The table lists the maximum atomic spin moment and maximum gap near the Fermi level of 10 point defects in crystals that contain oxygen, calculated with LDA in SIESTA. The geometries come from an earlier relaxation with r2SCAN.

```
crystal,crystal structure,defect,max. spin moment of an atom (μB),max. gap near the Fermi level (eV)
ScTaO4,P2/c,"Mo-doped, cell of 24 atoms",0.68,2.601
TaAlO4,Pbcn,"W-doped, cell of 48 atoms",0.65,2.617
In2O3,R-3c,"As-doped, cell of 40 atoms",0.53,0.529
Li2O,antifluorite,"As-doped, cell of 48 atoms",0.47,2.781
Ba3V2O8,R-3m,"Zr-doped, cell of 26 atoms",0.38,3.129
Mg2Zn3O5,Cm,"Zn vacancy (site 2 of 3), cell of 29 atoms",0.32,1.903
YTaO4,P2/c,"Sn-doped, cell of 24 atoms",0.26,3.985
Na2WO4,spinel,"Nb-doped, cell of 28 atoms",0.22,4.759
AlGaO3,R32,25% Zn,0.14,3.467
Ba3SiO5,I4/mcm,"B-doped, cell of 72 atoms",0.09,3.562
```

The maximum atomic spin moment ranges from 0.09 μB for B-doped Ba3SiO5 to 0.68 μB for Mo-doped ScTaO4. A larger maximum atomic spin moment generally goes with a smaller maximum gap near the Fermi level. An exception: Mo-doped ScTaO4, with a larger maximum atomic spin moment than As-doped In2O3 (0.68 μB against 0.53 μB), has a maximum gap near the Fermi level of 2.601 eV, which is larger than the 0.529 eV of As-doped In2O3. For the 3 crystals that contain tantalum, the maximum atomic spin moment averages 0.53 μB, compared with 0.31 μB for all others.